# Calculated work function, mean nearest-neighbour distance and surface energy of films with (010) faces

For 14 films with (010) faces, the work function, mean nearest-neighbour distance and surface energy were calculated with PBE using Quantum ESPRESSO, and the results are given below.

```
crystal,crystal structure,film,work function (eV),mean nearest-neighbour distance (Å),surface energy (J/m²)
Ta5NbC6(010),C2/m,14.3 Å,4.1,2.187,3.280
VPt2(010),Immm,5.7 Å,4.7,2.667,2.679
TiMo2(010),Fmmm,6.9 Å,4.7,2.688,2.489
YCoC2(010),Amm2,11.3 Å,4.2,1.805,2.303
TiNiGe(010),Pnma,5.6 Å,4.5,2.422,2.163
CoNiPt(010),Imm2,3.6 Å,4.9,2.457,2.149
NbV(010),Cmmm,18.6 Å,4.5,2.659,2.077
ZrHf4C2N3(010),Imm2,4.6 Å,2.7,2.208,1.679
MoSi2C3(010),Imm2,19.3 Å,5.2,1.881,1.492
ZrTa2C3(010),Immm,9.1 Å,3.4,2.180,1.467
NiGe(010),Pnma,5.2 Å,4.4,2.332,1.370
CoSbS(010),Pmn2_1,9.7 Å,4.3,2.304,1.218
InAgSn(010),Cm,4.3 Å,4.0,2.953,0.445
ZrCS(010),C2/m,3.6 Å,4.7,2.017,0.059
```

Of all entries, InAgSn(010) has the largest mean nearest-neighbour distance, 2.953 Å, and YCoC2(010) the smallest, 1.805 Å. In this table, surface energy and mean nearest-neighbour distance show no clear relation.